## Values of mean nearest-neighbour distance and formation energy obtained for crystals of two elements

Using UPET with PET-OMat-S, the mean nearest-neighbour distance and formation energy were computed for 12 crystals of two elements. The table below summarises the results.

```json
[
  {"crystal": "Ge2Sn3", "structure": "P4/mbm", "mean nearest-neighbour distance (Å)": 3.033, "formation energy (eV/atom)": 0.1631},
  {"crystal": "Hf2Ta", "structure": "P-3m1", "mean nearest-neighbour distance (Å)": 3.021, "formation energy (eV/atom)": 0.1537},
  {"crystal": "NaAu5", "structure": "P6/mmm", "mean nearest-neighbour distance (Å)": 2.890, "formation energy (eV/atom)": -0.2275},
  {"crystal": "ZrIr2", "structure": "cubic Laves", "mean nearest-neighbour distance (Å)": 2.776, "formation energy (eV/atom)": -0.6985},
  {"crystal": "YS", "structure": "zinc blende", "mean nearest-neighbour distance (Å)": 2.653, "formation energy (eV/atom)": -1.5909},
  {"crystal": "MoAs2", "structure": "Pa-3", "mean nearest-neighbour distance (Å)": 2.556, "formation energy (eV/atom)": 0.3800},
  {"crystal": "AlCu2", "structure": "P4/nmm", "mean nearest-neighbour distance (Å)": 2.498, "formation energy (eV/atom)": -0.0640},
  {"crystal": "Co5Cu3", "structure": "P-6m2", "mean nearest-neighbour distance (Å)": 2.475, "formation energy (eV/atom)": 0.0401},
  {"crystal": "NiCu3", "structure": "Cmme", "mean nearest-neighbour distance (Å)": 2.450, "formation energy (eV/atom)": 0.0513},
  {"crystal": "RhGe", "structure": "zinc blende", "mean nearest-neighbour distance (Å)": 2.388, "formation energy (eV/atom)": -0.0072},
  {"crystal": "CoP", "structure": "Pnma", "mean nearest-neighbour distance (Å)": 2.205, "formation energy (eV/atom)": -0.6022},
  {"crystal": "Si4C", "structure": "R3m", "mean nearest-neighbour distance (Å)": 2.091, "formation energy (eV/atom)": 0.2486}
]
```

Within this table, the formation energy showed no consistent dependence on the mean nearest-neighbour distance. The highest formation energy in the table was that of MoAs2 (0.3800 eV/atom), and the lowest was that of YS (-1.5909 eV/atom).